### Crystals of three elements: longitudinal speed of sound and shear modulus

This page collects calculated longitudinal speed of sound and shear modulus for 7 crystals of three elements. The calculations were carried out in SevenNet at the SevenNet-l3i5 level.

```
crystal                longitudinal speed of sound (km/s)  shear modulus (GPa)
MnCrSe2 (P4/mmm)                                      3.6                   25
Ni2SiGe (Pmn2_1)                                      5.6                   46
Co3Ni5Si8 (Pm)                                        6.3                   45
TiCoSi (half-Heusler)                                 6.9                   44
TiMoN (Imma)                                          6.9                   89
Ga3AlN4 (Pm)                                          7.6                   99
CrMoN2 (Cc)                                           8.0                  149
```

A tendency can be seen for the longitudinal speed of sound to be higher in crystals whose shear modulus is higher. An exception is found for Ni2SiGe and TiCoSi: the shear modulus of Ni2SiGe is higher (46 GPa against 44 GPa), yet its longitudinal speed of sound is lower (5.6 km/s against 6.9 km/s).